# Calculated densities of states near the Fermi level for crystals that contain rhodium

The rows hold 7 crystals that contain rhodium. Their densities of states near the Fermi level are calculated values, obtained with WC in FLEUR. The geometries come from an earlier relaxation with r2SCAN. The mean atomic masses need no calculation. The formulas fix them.

```
crystal             mean atomic mass (u)  DOS within 0.2 eV of the Fermi level (states/eV per atom)
Al3Rh (Cu3Au type)                 45.96                                                       0.31
NiRh2Ge3 (P-3m1)                   80.40                                                       0.53
PdRh5 (P-3m1)                     103.49                                                       1.46
Al6Cu2Rh (P2/m)                    43.54                                                       0.32
Ga3Rh (Cu3Au type)                 78.02                                                       0.56
Al3NiRh2 (P-3m1)                   57.58                                                       0.61
Cu6RhIr (P-6m2)                    84.55                                                       0.91
```

Crystals with a higher density of states near the Fermi level tend to have a higher mean atomic mass. Al3NiRh2 and NiRh2Ge3 go against this. Al3NiRh2 has the higher density of states near the Fermi level (0.61 states/eV per atom against 0.53 states/eV per atom) but the lower mean atomic mass (57.58 u against 80.40 u). The crystals that contain aluminium, 3 of them, have a mean density of states near the Fermi level of 0.41 states/eV per atom. For those that do not, it is 0.86 states/eV per atom.